### Density, density of states near the Fermi level and mean nearest-neighbour distance of crystals that contain zinc

For 11 crystals that contain zinc, the table gives the density, density of states near the Fermi level and mean nearest-neighbour distance as calculated with PBEsol in VASP. Mean atomic mass is fixed by the formula and is not a result of the calculations.

| crystal | density (g/cm³) | DOS within 0.2 eV of the Fermi level (states/eV per atom) | mean atomic mass (u) | mean nearest-neighbour distance (Å) |
|---|---|---|---|---|
| MgZnAu6 (P4/mmm) | 16.0 | 0.325 | 158.94 | 2.8394 |
| MgZnGeSb2 (P-6m2) | 5.2 | 0.385 | 81.17 | 2.6505 |
| Zn2Al3In (Fmm2) | 5.2 | 0.382 | 54.42 | 2.6734 |
| ZnFeCo2Ni4 (Pmm2) | 9.2 | 0.873 | 59.23 | 2.4466 |
| ZnCu3 (Pmmm) | 9.0 | 0.305 | 64.00 | 2.5280 |
| BaZn2Sn2 (P4/nmm) | 6.8 | 0.276 | 101.10 | 2.8834 |
| ZnIn5 (R32) | 7.3 | 0.448 | 106.58 | 3.2105 |
| Zn3Pd3As2 (Pmm2) | 9.2 | 0.409 | 83.16 | 2.6131 |
| ZnCuSi2 (Pmn2_1) | 5.3 | 0.369 | 46.27 | 2.4184 |
| MnZnO2 (P-6m2) | 5.3 | 0.164 | 38.08 | 2.0503 |
| CeZn2In3Rh (P-4m2) | 8.2 | 1.112 | 102.61 | 2.7862 |

ZnIn5 has the largest mean nearest-neighbour distance in the table, 3.2105 Å, and MnZnO2 the smallest mean nearest-neighbour distance, 2.0503 Å. Crystals with a larger mean nearest-neighbour distance mostly have a higher mean atomic mass as well. Zn2Al3In goes against this: its mean nearest-neighbour distance is larger than that of ZnCu3 (2.6734 Å against 2.5280 Å), yet its mean atomic mass is lower (54.42 u against 64.00 u).